The table below gives the minimum direct gap, ionisation energy and surface energy of 9 films with (110) faces, calculated with PBEsol in SIESTA 5.4.2.

| crystal | crystal structure | film | minimum direct gap (eV) | ionisation energy (eV) | surface energy (J/m²) |
|---|---|---|---|---|---|
| GaAs(110) | zinc blende | 8.0 Å | 1.36 | 4.908 | 0.71 |
| InAs(110) | zinc blende | 12.9 Å | 0.68 | 4.821 | 0.58 |
| GaCuSe2(110) | I-42d | 3.9 Å | 1.94 | 5.642 | 0.41 |
| ZnTe(110) | zinc blende | 19.3 Å | 1.76 | 5.191 | 0.37 |
| HgS(110) | zinc blende | 16.6 Å | 0.47 | 5.426 | 0.33 |
| Na2PtH6(110) | Fm-3m | 10.2 Å | 3.55 | 6.037 | 0.31 |
| GaInTl2Se4(110) | P2/m | 6.8 Å | 1.37 | 5.453 | 0.23 |
| Cs2PtH6(110) | Fm-3m | 12.5 Å | 3.92 | 5.093 | 0.19 |
| Na2ClF(110) | P4/mmm | 8.0 Å | 5.24 | 6.565 | 0.10 |

The minimum direct gap is largest for Na2ClF(110) and smallest for HgS(110), with values of 5.24 eV and 0.47 eV. As a rule, the minimum direct gap is smaller where the surface energy is higher, though the trend is not strict. The trend does not hold for GaAs(110) and HgS(110). Although GaAs(110) has a higher surface energy (0.71 J/m² versus 0.33 J/m²), its minimum direct gap is larger, at 1.36 eV compared with 0.47 eV.